# Films with (100) faces that contain silicon compared by work function, surface energy, density of states near the Fermi level and mean nearest-neighbour distance

We take 15 films with (100) faces that contain silicon and compare their work function, surface energy, density of states near the Fermi level and mean nearest-neighbour distance, calculated with r2SCAN using the unnamed code.

<table>
<tr><th>crystal</th><th>crystal structure</th><th>film</th><th>work function (eV)</th><th>surface energy (J/m²)</th><th>DOS within 0.2 eV of the Fermi level (states/eV per atom)</th><th>mean nearest-neighbour distance (Å)</th></tr>
<tr><td>Zr3Si(100)</td><td>P4_2/n</td><td>10.9 Å</td><td>3.5</td><td>1.9</td><td>1.020</td><td>2.750</td></tr>
<tr><td>MoSiGe(100)</td><td>I4mm</td><td>11.5 Å</td><td>4.8</td><td>2.4</td><td>0.546</td><td>2.590</td></tr>
<tr><td>Zr2WSi2(100)</td><td>P4/mbm</td><td>6.7 Å</td><td>3.9</td><td>2.7</td><td>0.867</td><td>2.587</td></tr>
<tr><td>TiTaSi2Ge2(100)</td><td>C2</td><td>6.4 Å</td><td>4.3</td><td>1.8</td><td>0.484</td><td>2.564</td></tr>
<tr><td>Sc2AlSi2(100)</td><td>P4/mbm</td><td>13.1 Å</td><td>3.6</td><td>1.5</td><td>0.439</td><td>2.550</td></tr>
<tr><td>LaNiSi(100)</td><td>I4_1md</td><td>10.5 Å</td><td>3.3</td><td>1.4</td><td>0.710</td><td>2.547</td></tr>
<tr><td>NbSi2(100)</td><td>I4/mmm</td><td>6.6 Å</td><td>4.4</td><td>2.3</td><td>0.450</td><td>2.537</td></tr>
<tr><td>Ti2Si3Ge(100)</td><td>C2</td><td>8.5 Å</td><td>4.2</td><td>1.8</td><td>0.416</td><td>2.526</td></tr>
<tr><td>BaPt4Si4(100)</td><td>I4/m</td><td>12.7 Å</td><td>4.2</td><td>1.3</td><td>0.329</td><td>2.472</td></tr>
<tr><td>LaCu2Si2(100)</td><td>I4/mmm</td><td>4.2 Å</td><td>3.7</td><td>1.5</td><td>0.382</td><td>2.467</td></tr>
<tr><td>YCu2Si2(100)</td><td>I4/mmm</td><td>5.9 Å</td><td>4.2</td><td>1.8</td><td>0.508</td><td>2.462</td></tr>
<tr><td>W2MoSi6(100)</td><td>C2/m</td><td>3.9 Å</td><td>4.8</td><td>2.4</td><td>0.781</td><td>2.426</td></tr>
<tr><td>ZrNi2Si2(100)</td><td>I4/mmm</td><td>11.2 Å</td><td>4.6</td><td>2.4</td><td>0.707</td><td>2.347</td></tr>
<tr><td>Ni2SiGe(100)</td><td>P2_1</td><td>18.2 Å</td><td>4.7</td><td>0.6</td><td>0.361</td><td>2.339</td></tr>
<tr><td>TiVCo2Si2(100)</td><td>Pmn2_1</td><td>5.4 Å</td><td>4.7</td><td>2.9</td><td>0.942</td><td>2.300</td></tr>
</table>

The density of states near the Fermi level spans from BaPt4Si4(100), at 0.329 states/eV per atom, to Zr3Si(100), at 1.020 states/eV per atom. On the whole, the crystals with a higher density of states near the Fermi level are also the ones with a higher surface energy. Compare LaNiSi(100) and NbSi2(100). The density of states near the Fermi level of LaNiSi(100) is higher (0.710 states/eV per atom against 0.450 states/eV per atom), but its surface energy is lower (1.4 J/m² against 2.3 J/m²). LaNiSi(100) and ZrNi2Si2(100) have nearly the same density of states near the Fermi level, 0.710 states/eV per atom and 0.707 states/eV per atom, but clearly different surface energies, 1.4 J/m² and 2.4 J/m². The mean density of states near the Fermi level is 0.865 states/eV per atom for the 3 crystals that contain zirconium and 0.529 states/eV per atom for all the others.